Computed density of states near the Fermi level and minimum optical phonon frequency across crystals that contain arsenic

Calculations with PBEsol in VASP 6.6.1 give the density of states near the Fermi level and minimum optical phonon frequency shown here. The set holds 12 crystals that contain arsenic.

```
crystal,structure,DOS within 0.2 eV of the Fermi level (states/eV per atom),min. optical phonon at Γ (cm⁻¹)
FeAs,NiAs type,0.888,182
ZnCo2As,Heusler,0.468,180
Sc2AsO,R-3m,0.441,178
NaTiAs,P4/nmm,0.879,125
GaAs,NiAs type,0.420,91
Ga2AsN,P3m1,0.139,71
Cu2As,P4/nmm,0.323,68
GaBSbAs,Pmm2,0.059,63
AlGa2As2N,P3m1,0.072,54
GaSb2As2P,Imm2,0.268,52
Ga4BiAs3,Pmm2,0.021,37
GaTlAs2,P4/mmm,0.389,-109
```

In most cases, the density of states near the Fermi level is higher when the minimum optical phonon frequency is higher. This is a tendency, not a law. Take GaBSbAs and GaTlAs2. GaBSbAs has the higher minimum optical phonon frequency, 63 cm⁻¹ against -109 cm⁻¹. But its density of states near the Fermi level is lower, 0.059 states/eV per atom against 0.389 states/eV per atom. Group the crystals by whether they contain gallium. There are 7 that do, with a mean minimum optical phonon frequency of 37 cm⁻¹. The others have a mean of 147 cm⁻¹.

A minus sign marks an imaginary phonon frequency in this table. Such a mode shows that the structure is not stable in this form.